# Point defects in crystals that contain phosphorus compared by distance to the site's neighbours and change in volume per atom

We report distance to the site's neighbours and change in volume per atom of 11 point defects in crystals that contain phosphorus, all computed with LDA using the unnamed plane-wave code.

```
crystal	crystal structure	defect	mean distance to neighbours (Å)	change in volume (%)
In2AsP	P3m1	Pb-doped, cell of 36 atoms	2.7133	1.212
Ga5AsP2N2	R3m	O-doped, cell of 30 atoms	2.2879	2.093
BaPtP	P2_13	As-doped, cell of 48 atoms	2.4551	0.559
GaIn3SbP3	R3m	Sn-doped, cell of 32 atoms	2.6278	2.007
Al2AsP	P3m1	Be-doped, cell of 48 atoms	2.2338	-1.181
GaAlP2	P-4m2	10% Fe	2.2350	-0.788
PdAsP	Cc	12.5% Ag	2.4420	1.097
Nb4AsP3	Cm	Ge-doped, +1% biaxial strain in the (001) plane, cell of 24 atoms	2.5766	0.657
Al2Ga2As3P	R3m	Ge-doped, cell of 32 atoms	2.4349	0.613
KMgP	Cmme	Ba-doped, −4.5% biaxial strain in the (110) plane, cell of 24 atoms	3.4760	0.239
Ga4PN3	P-43m	S-doped, cell of 32 atoms	2.3418	3.611
```

Among these crystals, Ba-doped KMgP shows the largest distance to the site's neighbours and Be-doped Al2AsP the smallest, with 3.4760 Å and 2.2338 Å. Here the distance to the site's neighbours does not follow the change in volume per atom in any evident way. The mean distance to the site's neighbours is 2.3012 Å for the 3 crystals that contain aluminium and 2.6151 Å for all others.